The table lists the electron affinity, ionisation energy and minimum direct gap of 16 films that contain silicon, all calculated with HSE06@PBE in GPAW. The crystal structures had been relaxed with PBEsol before these calculations.

```
crystal         crystal structure                    film  electron affinity (eV)  ionisation energy (eV)  minimum direct gap (eV)
SiGeO4(100)                  Cmmm                  12.1 Å                     4.6                   9.447                     4.80
ZrSiO4(001)                I4_1/a                   7.8 Å                     2.4                   8.719                     6.38
Lu2Si2O7(110)                C2/m                  15.8 Å                     2.1                   8.039                     5.95
Si7S2O12(0001)                  –  13 Å, S at the surface                     3.7                   7.978                     4.29
Si2SO3(0001)                    –   7 Å, S at the surface                     3.8                   7.978                     4.20
ZnSiN2(11-20)                 R3m                   4.6 Å                     4.2                   6.558                     2.70
Si3Ge(11-20)                 P3m1         3.9 Å, H-capped                     2.3                   6.011                     4.02
SiC(11-20)               wurtzite         7.7 Å, H-capped                     1.7                   5.789                     4.05
GeSiC2(11-20)                 R3m         6.3 Å, H-capped                     2.0                   5.468                     3.50
Si3GeSn2(100)                Imm2         4.1 Å, H-capped                     3.1                   5.230                     2.11
Si2Sn(11-20)                 P3m1         6.2 Å, H-capped                     3.1                   5.129                     2.06
Si2Ge3Sn(100)               I-4m2         4.0 Å, H-capped                     2.9                   5.043                     2.14
Si4GeSn(010)                 Imm2         6.0 Å, H-capped                     3.2                   4.930                     1.76
SiGe7(001)                   C2/m         8.0 Å, H-capped                     3.1                   4.827                     1.78
BaSiN2(001)                  Cmce                  11.3 Å                     1.0                   4.059                     3.19
ZrSiC2(11-20)                 R3m                   9.9 Å                     2.5                   3.991                     1.63
```

The minimum direct gap and the ionisation energy tend to rise together: crystals with a larger minimum direct gap mostly show a higher ionisation energy. An exception is BaSiN2(001) against Si2Sn(11-20): BaSiN2(001) has the larger minimum direct gap of the two (3.19 eV against 2.06 eV), yet its ionisation energy of 4.059 eV is lower than that of Si2Sn(11-20) (5.129 eV).

Also at odds with the tendency are SiC(11-20) and ZnSiN2(11-20). With 4.05 eV against 2.70 eV, SiC(11-20) has the larger minimum direct gap, while its ionisation energy is lower (5.789 eV compared with 6.558 eV for ZnSiN2(11-20)). Of all entries, ZrSiO4(001) shows the largest minimum direct gap and ZrSiC2(11-20) the smallest, with 6.38 eV and 1.63 eV respectively. Averaged over the 5 crystals that contain oxygen, the minimum direct gap comes to 5.12 eV. For the others the mean is 2.63 eV.